The table below gives the mean nearest-neighbour distance, density of states near the Fermi level and surface energy for 14 films with (001) faces. All values were obtained from PBEsol calculations carried out in GPAW.

| crystal | crystal structure | film | mean nearest-neighbour distance (Å) | DOS within 0.2 eV of the Fermi level (states/eV per atom) | surface energy (J/m²) |
|---|---|---|---|---|---|
| FeB(001) | Pnma | 5.9 Å | 1.89 | 0.6 | 3.23 |
| TiC(001) | rock salt | 4.3 Å | 2.09 | 0.2 | 2.04 |
| HfN(001) | rock salt | 11.2 Å | 2.22 | 0.3 | 1.72 |
| ZrHf2C3(001) | Immm | 14.7 Å | 2.26 | 0.3 | 3.88 |
| CoRuSi2(001) | P2_1 | 9.1 Å | 2.33 | 0.5 | 2.08 |
| Fe(001) | fcc | 3.4 Å | 2.42 | 0.9 | 2.81 |
| TiSi2(001) | Cmcm | 7.1 Å | 2.46 | 0.4 | 1.86 |
| VW2Si6(001) | Immm | 9.5 Å | 2.54 | 0.5 | 3.04 |
| HfSi(001) | Pnma | 7.8 Å | 2.54 | 0.8 | 2.58 |
| ScP(001) | rock salt | 10.5 Å | 2.59 | 0.1 | 0.89 |
| ReTe2(001) | Pa-3 | 13.1 Å | 2.62 | 0.6 | 0.66 |
| Al12Mo(001) | Im-3 | 3.8 Å | 2.67 | 0.7 | 1.38 |
| YP(001) | rock salt | 11.2 Å | 2.76 | 0.1 | 0.85 |
| Al(001) | fcc | 4.0 Å | 2.84 | 0.5 | 1.16 |

Values of the mean nearest-neighbour distance span the interval between 1.89 Å, found for FeB(001), and 2.84 Å, found for Al(001). The mean nearest-neighbour distance and the surface energy are inversely correlated: where the mean nearest-neighbour distance is larger, the surface energy is usually lower. This trend is not without exceptions. VW2Si6(001) has a larger mean nearest-neighbour distance than HfN(001) (2.54 Å against 2.22 Å), yet its surface energy is higher (3.04 J/m² against 1.72 J/m²). A similar inversion also appears for Fe(001) relative to TiC(001): its mean nearest-neighbour distance is larger (2.42 Å against 2.09 Å), while its surface energy of 2.81 J/m² is higher than the value of 2.04 J/m² obtained for TiC(001).